### Calculated density and mean nearest-neighbour distance for crystals that contain carbon

This table covers 14 crystals that contain carbon. The columns give density and mean nearest-neighbour distance, calculated with PBE using GPAW 26.7.0. No calculation was needed for the mean atomic mass. The formula gives it.

| crystal | structure | density (g/cm³) | mean nearest-neighbour distance (Å) | mean atomic mass (u) |
|---|---|---|---|---|
| CoBC | P-6m2 | 5.82 | 1.851 | 27.3 |
| Si5SnC6 | Cm | 4.03 | 1.914 | 27.6 |
| SiGe2C2 | Cm | 4.66 | 1.943 | 39.5 |
| NbGaC2 | R3m | 5.61 | 2.026 | 46.7 |
| MgGa2C2 | P-6m2 | 4.43 | 2.064 | 37.6 |
| Cd3Si3B2C2 | P-6m2 | 5.27 | 2.155 | 46.7 |
| Si2Ge3C | P3m1 | 4.19 | 2.215 | 47.7 |
| Zr2Nb4C3N3 | P3m1 | 7.67 | 2.227 | 52.7 |
| Si2Ge3Pb2C | Fmm2 | 6.19 | 2.233 | 87.6 |
| TaNbC2 | Imma | 11.02 | 2.234 | 74.5 |
| Zr2Mo3Sn2C3 | P3m1 | 6.81 | 2.297 | 74.4 |
| ZrHf7C8 | C2/m | 11.76 | 2.328 | 89.8 |
| GeSnPb4C2 | P3m1 | 8.31 | 2.465 | 130.5 |
| TaGe2Pb2C | P3m1 | 9.14 | 2.508 | 125.4 |

The largest mean nearest-neighbour distance belongs to TaGe2Pb2C. The smallest belongs to CoBC. Sorting by the mean nearest-neighbour distance roughly sorts the crystals by the mean atomic mass as well, in the same direction. Zr2Mo3Sn2C3 and Si2Ge3Pb2C go against the tendency. The mean nearest-neighbour distance is larger for Zr2Mo3Sn2C3, at 2.297 Å against 2.233 Å. Its mean atomic mass is still lower, at 74.4 u against 87.6 u.